Here is a table of 6 films that contain gallium with their ionisation energy and band gap, all calculated with vdW-DF2 in SIESTA. The atomic positions and cell shapes were taken from a prior r2SCAN relaxation.

```
crystal           crystal structure   film  ionisation energy (eV)  band gap (eV)
GaCuSe2(110)                  I-42d  5.9 Å                     5.5            0.9
GaIn2SbAs2(100)                Imm2  4.3 Å                     5.1            1.4
LiGaSe2(110)                  I-42d  6.2 Å                     5.9            2.3
ScAl2GaO6(10-10)              P-3m1  8.2 Å                     6.5            2.4
Al4GaSb5(100)                  Imm2  6.5 Å                     4.9            0.3
AlGa2As2P(010)                 Imm2  5.9 Å                     5.3            0.5
```

If you compare ionisation energies and band gaps, the crystals with the higher ionisation energies mostly also have the larger band gaps. GaCuSe2(110) and GaIn2SbAs2(100) are a case where the trend breaks. Although GaCuSe2(110) has the higher ionisation energy, at 5.5 eV versus 5.1 eV, its band gap is smaller, at 0.9 eV versus 1.4 eV.